Minimum direct gap, electron affinity and ionisation energy computed for films with (110) faces

We calculate the minimum direct gap, electron affinity and ionisation energy of 8 films with (110) faces with SCAN in VASP, and the following table reports the results. We take the crystal structures from relaxations carried out beforehand with PBEsol.

| crystal | crystal structure | film | minimum direct gap (eV) | electron affinity (eV) | ionisation energy (eV) |
|---|---|---|---|---|---|
| Mg2Si(110) | antifluorite | 4.5 Å | 0.7 | 3.12 | 3.87 |
| SnO2(110) | rutile | 16.8 Å | 1.1 | 6.67 | 7.71 |
| Y2ScInN4(110) | P4mm | 7.1 Å | 1.3 | 2.31 | 3.62 |
| Al3Sb2P(110) | Cmc2_1 | 12.5 Å | 1.5 | 3.89 | 5.36 |
| BAs(110) | zinc blende | 21.9 Å | 1.8 | 4.75 | 5.26 |
| NaBS2(110) | P2_1/c | 8.5 Å | 2.4 | 2.93 | 5.32 |
| BaSrS2(110) | – | 8 Å, Ba at the surface | 2.6 | 1.13 | 3.70 |
| HfTiO4(110) | I4_1md | 7.1 Å | 3.0 | 5.09 | 7.98 |

Crystals with a larger electron affinity mostly have a higher ionisation energy as well. One exception concerns Mg2Si(110) and NaBS2(110): Mg2Si(110) has the larger electron affinity, 3.12 eV compared with 2.93 eV, but its ionisation energy, 3.87 eV, is lower than the 5.32 eV of NaBS2(110). The electron affinity spans a range from 1.13 eV for BaSrS2(110) to 6.67 eV for SnO2(110).